The mean nearest-neighbour distance and work function of 6 films with (0001) faces that contain tin follow. They were calculated with VASP 6.6.1, using LDA.

| crystal | crystal structure | film | mean nearest-neighbour distance (Å) | work function (eV) |
|---|---|---|---|---|
| Ni3Sn(0001) | P6_3/mmc | 8.4 Å | 2.49 | 5.1 |
| Ti3Sn(0001) | P6_3/mmc | 9.4 Å | 2.74 | 4.6 |
| Mg3Zn3Sn2(0001) | – | 10 Å, Zn at the surface | 2.82 | 4.5 |
| Mg3Cd3Sn2(0001) | – | 10 Å, Cd at the surface | 3.07 | 4.2 |
| Mg3In3Sn2(0001) | – | 10 Å, In at the surface | 3.05 | 4.2 |
| Mg3Sn(0001) | P6_3/mmc | 7.7 Å | 3.09 | 3.8 |

In most cases a larger mean nearest-neighbour distance goes with a smaller work function. This is a tendency, not a law. The work function ranges from 3.8 eV for Mg3Sn(0001) to 5.1 eV for Ni3Sn(0001).